Below: c-axis product of resistivity and mean free path, elastic constant C33, elastic constant C12 and c-axis Drude plasma energy for 6 crystals of space group P3m1, as calculated with PBEsol in GPAW 26.7.0.

<table>
<tr><th>crystal</th><th>c-axis product of resistivity and mean free path (×10⁻¹⁶ Ω m²)</th><th>C33 (GPa)</th><th>C12 (GPa)</th><th>c-axis Drude plasma energy (eV)</th></tr>
<tr><td>WMoSiC</td><td>11.25</td><td>568.8</td><td>179.8</td><td>4.72</td></tr>
<tr><td>WSiC2</td><td>17.90</td><td>494.1</td><td>139.4</td><td>3.95</td></tr>
<tr><td>TaNbC</td><td>24.27</td><td>482.9</td><td>158.5</td><td>3.18</td></tr>
<tr><td>TiWN</td><td>9.49</td><td>470.5</td><td>128.4</td><td>5.71</td></tr>
<tr><td>NbWSiC</td><td>11.03</td><td>458.9</td><td>222.5</td><td>4.14</td></tr>
<tr><td>TiTaMo</td><td>5.97</td><td>265.8</td><td>177.6</td><td>5.94</td></tr>
</table>

The elastic constant C33 was highest for WMoSiC (568.8 GPa) and lowest for TiTaMo (265.8 GPa). Crystals with a higher elastic constant C33 mostly had a larger c-axis product of resistivity and mean free path as well. One case ran the other way: WMoSiC, with the higher elastic constant C33 (568.8 GPa against 482.9 GPa for TaNbC), had a c-axis product of resistivity and mean free path of 11.25 ×10⁻¹⁶ Ω m², smaller than the 24.27 ×10⁻¹⁶ Ω m² of TaNbC. The 3 crystals that contain silicon had a mean elastic constant C33 of 507.3 GPa. The others had a mean of 406.4 GPa.